Crystals that contain aluminium: bulk modulus, elastic constant C44, maximum zone-centre phonon frequency without LO shift and transverse speed of sound

The table below contains 19 crystals that contain aluminium. For each of them it gives the bulk modulus, elastic constant C44, maximum zone-centre phonon frequency without LO shift and transverse speed of sound, which were calculated with PET-OMat-S using UPET 0.3.1. Whether each of these crystals can be made is not something these calculations can show. Some exist only on paper.

```
crystal              bulk modulus (GPa)  C44 (GPa)  max. phonon at Γ, no LO shift (cm⁻¹)  transverse speed of sound (km/s)
Al4Co3Ni (R3)                     155.6         75                                   396                             3.419
TiAl3Cu (P3m1)                     90.7         44                                   356                             3.468
TaMn6Al3As3 (P-6m2)               127.2         78                                   434                             3.524
Al2SbAs (P-4m2)                    57.4         42                                   348                             2.903
TiTaAlRu (P4mm)                   154.9         80                                   295                             2.643
AlInCu2Te4 (I-4)                   45.8         27                                   286                             1.917
MgAl4CoO8 (F-43m)                 183.4        132                                   738                             4.952
TiMnAlPt (F-43m)                  190.8        108                                   316                             3.254
ZnAlSbS (R3m)                      49.7         25                                   401                             2.564
LiAl3Ni12 (P4/mmm)                171.1        120                                   472                             3.178
Al3Ga2InP6 (P3m1)                  74.4         37                                   450                             3.609
TaMnAlRh (F-43m)                  209.8        114                                   303                             3.313
AlGaIrRu (P4mm)                   210.7        101                                   343                             2.971
Al4GaSb5 (R3m)                     48.4         25                                   321                             2.549
Na2AlGaS4 (I-4)                    36.0         24                                   428                             2.353
Y2AlInN4 (P-4m2)                  119.4         54                                   602                             2.975
AlGa2As3 (P3m1)                    61.8         35                                   352                             2.939
LuAl2 (cubic Laves)                82.2         60                                   412                             3.114
AlGaIn2Sb4 (R3m)                   41.6         19                                   300                             2.048
```

Crystals with a higher bulk modulus mostly have a higher elastic constant C44 as well, though not in every case. AlGaIrRu and MgAl4CoO8 go against this tendency. The bulk modulus of AlGaIrRu (210.7 GPa) is higher than that of MgAl4CoO8 (183.4 GPa), yet its elastic constant C44 (101 GPa) is lower than the elastic constant C44 of MgAl4CoO8 (132 GPa).